Mean nearest-neighbour distance and elastic constant C12 in crystals with the rock-salt structure, calculated values

The table lists the mean nearest-neighbour distance and elastic constant C12 of 6 crystals with the rock-salt structure, calculated with PBE+rVV10L in VASP 6.6.1.

| crystal | mean nearest-neighbour distance (Å) | C12 (GPa) |
|---|---|---|
| SnSb | 3.077 | 17.19 |
| AlN | 2.032 | 165.91 |
| InN | 2.346 | 116.53 |
| TiN | 2.120 | 128.68 |
| InAs | 2.861 | 28.25 |
| ScN | 2.253 | 103.86 |

Crystals with a larger mean nearest-neighbour distance tend to have a lower elastic constant C12, though not in every case. One exception is InN. It has a larger mean nearest-neighbour distance than ScN, 2.346 Å against 2.253 Å, but a higher elastic constant C12, 116.53 GPa against 103.86 GPa. The highest elastic constant C12 is found for AlN and the lowest for SnSb, with 165.91 GPa and 17.19 GPa.